### Table of density of states near the Fermi level and mean nearest-neighbour distance for single layers that contain sulfur

Listed are 14 single layers that contain sulfur with their density of states near the Fermi level and mean nearest-neighbour distance, as calculated by rev-vdW-DF2 in Quantum ESPRESSO.

```
crystal	DOS within 0.2 eV of the Fermi level (states/eV per atom)	mean nearest-neighbour distance (Å)
ReMoS4	0.514	2.393
VS2	0.790	2.344
PdPtTeS	0.643	2.476
SnTeS	0.441	2.750
YVS6	0.295	2.291
NbMoS4	0.560	2.428
CdSiS3	0.327	2.430
Nb2PdS6	0.171	2.413
GeTe3S	0.299	2.709
ZnSiS3	0.223	2.310
NiPtS2	0.604	2.245
ReWS4	0.490	2.397
TaWTe2S2	0.694	2.540
TaSnS4	0.443	2.495
```

At the ends of the range of the density of states near the Fermi level stand VS2 (0.790 states/eV per atom) and Nb2PdS6 (0.171 states/eV per atom). The density of states near the Fermi level and the mean nearest-neighbour distance do not appear to be related in any clear way here.